Below are calculated values of band gap, volume per atom and density for 9 crystals of space group P6_3mc that contain nitrogen. All calculations used PBE in VASP 6.6.1.

| crystal | band gap (eV) | volume per atom (Å³) | density (g/cm³) |
|---|---|---|---|
| AlIn2N3 | 0.391 | 14.2 | 5.819 |
| WN | 0.000 | 10.3 | 15.966 |
| Ti2V2AlN3 | 0.000 | 10.9 | 5.086 |
| NaFeN | 0.296 | 12.9 | 3.985 |
| Al2BN3 | 4.322 | 9.1 | 3.232 |
| AgPbN | 0.000 | 18.5 | 9.870 |
| AgSnN | 0.000 | 16.9 | 7.865 |
| AgGeN | 0.000 | 14.6 | 7.351 |
| Sc3GaN4 | 0.968 | 13.1 | 4.140 |

The band gap and the density tend to move in opposite directions. Where the band gap is larger, the density is mostly lower. One exception is AlIn2N3 against Ti2V2AlN3: AlIn2N3 has the larger band gap (0.391 eV against 0.000 eV), yet its density is higher (5.819 g/cm³ against 5.086 g/cm³). The density increases steadily down the group in the series AgGeN 7.351 g/cm³, AgSnN 7.865 g/cm³, AgPbN 9.870 g/cm³.